## Calculated values of mean nearest-neighbour distance, band gap, maximum atomic spin moment and work function for films that contain selenium

The table below lists the mean nearest-neighbour distance, band gap, maximum atomic spin moment and work function of 6 films that contain selenium, which I calculated with PBE in VASP 6.6.1.

| crystal | crystal structure | film | mean nearest-neighbour distance (Å) | band gap (eV) | max. spin moment of an atom (μB) | work function (eV) |
|---|---|---|---|---|---|---|
| LaGd2Se3(001) | – | 9 Å, Gd at the surface | 2.92 | 0.000 | 6.630 | 2.706 |
| KFeSe2(001) | C2/c | 10.4 Å | 2.55 | 0.000 | 2.321 | 4.536 |
| MnFeSe2(11-20) | P-3m1 | 3.8 Å | 2.51 | 0.000 | 4.079 | 5.176 |
| FeSe(10-10) | NiAs type | 6.6 Å | 2.41 | 0.000 | 2.663 | 5.061 |
| FeCuSe2(11-20) | P3m1 | 5.9 Å | 2.33 | 0.000 | 2.551 | 5.301 |
| V2SeO3(100) | – | 9 Å, Se at the surface | 1.95 | 0.000 | 1.462 | 5.203 |

I obtain the largest mean nearest-neighbour distance for LaGd2Se3(001), with 2.92 Å, and the smallest for V2SeO3(100), with 1.95 Å. There is a general tendency for the work function to be smaller when the mean nearest-neighbour distance is larger. The tendency does not hold for MnFeSe2(11-20) and FeSe(10-10). The mean nearest-neighbour distance of MnFeSe2(11-20) is larger (2.51 Å, against 2.41 Å for FeSe(10-10)). Its work function is larger (5.176 eV, against 5.061 eV).